Crystals that contain sodium: calculated band gaps

This table covers 10 crystals that contain sodium. The columns give band gaps, calculated with HSEsol using VASP. Structure relaxation was done separately, with LDA. The formula of each crystal fixes its mean atomic mass. The calculations play no part in it.

| crystal | mean atomic mass (u) | band gap (eV) |
|---|---|---|
| RbNaPb2I6 (P4/mmm) | 128.4 | 1.43 |
| RbNaPb2Br6 (P4/mmm) | 100.2 | 1.73 |
| RbNaPb2F6 (P4/mmm) | 63.7 | 3.80 |
| NaNbSeS (P-6m2) | 56.7 | 1.06 |
| NaICl2 (R-3m) | 55.2 | 3.16 |
| NaLaTi2O6 (Pmm2) | 35.4 | 3.47 |
| NaYF4 (R-3m) | 31.3 | 9.14 |
| NaCrO2 (C2/m) | 26.7 | 4.62 |
| Na2H2SeO (Pm) | 23.8 | 3.44 |
| NaLiO (P6_3/mmc) | 15.3 | 5.06 |

NaYF4 has the largest band gap in the table, at 9.14 eV. NaNbSeS has the smallest, at 1.06 eV. Where the band gap is larger, the mean atomic mass is usually lower. The tendency does not hold for RbNaPb2Br6 and NaNbSeS. RbNaPb2Br6 has a larger band gap (1.73 eV vs. 1.06 eV). Its mean atomic mass is nonetheless higher (100.2 u vs. 56.7 u).